## Table of crystals that contain oxygen: density of states near the Fermi level and volume per atom

The table lists the density of states near the Fermi level and volume per atom of 9 crystals that contain oxygen. All values were calculated with PBE in VASP.

| crystal | structure | DOS within 0.2 eV of the Fermi level (states/eV per atom) | volume per atom (Å³) |
|---|---|---|---|
| BaCaRu2O6 | Imm2 | 0.41 | 12.6 |
| Na6SiO | P-6m2 | 0.33 | 22.8 |
| Ca2NbFeO6 | Pmm2 | 0.21 | 12.5 |
| CoPtO2 | R-3m | 0.20 | 10.5 |
| Ba2LiOsO6 | Fm-3m | 0.48 | 13.8 |
| TaSeO | Cmmm | 0.50 | 16.8 |
| V3IrO6 | R3m | 0.63 | 21.0 |
| ScRuBi2O6 | R3 | 0.47 | 13.4 |
| La2TiMnO6 | P4/mmm | 0.32 | 12.1 |

At the top of the range in volume per atom stands Na6SiO, with 22.8 Å³. At the bottom stands CoPtO2, with 10.5 Å³. A tendency is seen between volume per atom and density of states near the Fermi level. Where the volume per atom is larger, the density of states near the Fermi level is mostly higher too.

One exception is Na6SiO compared with Ba2LiOsO6: Na6SiO has the larger volume per atom of the two (22.8 Å³ against 13.8 Å³), yet its density of states near the Fermi level is lower (0.33 states/eV per atom against 0.48 states/eV per atom). For BaCaRu2O6, the volume per atom is 12.6 Å³, and for Ca2NbFeO6, 12.5 Å³. These are nearly the same. The density of states near the Fermi level values, 0.41 states/eV per atom and 0.21 states/eV per atom, are not.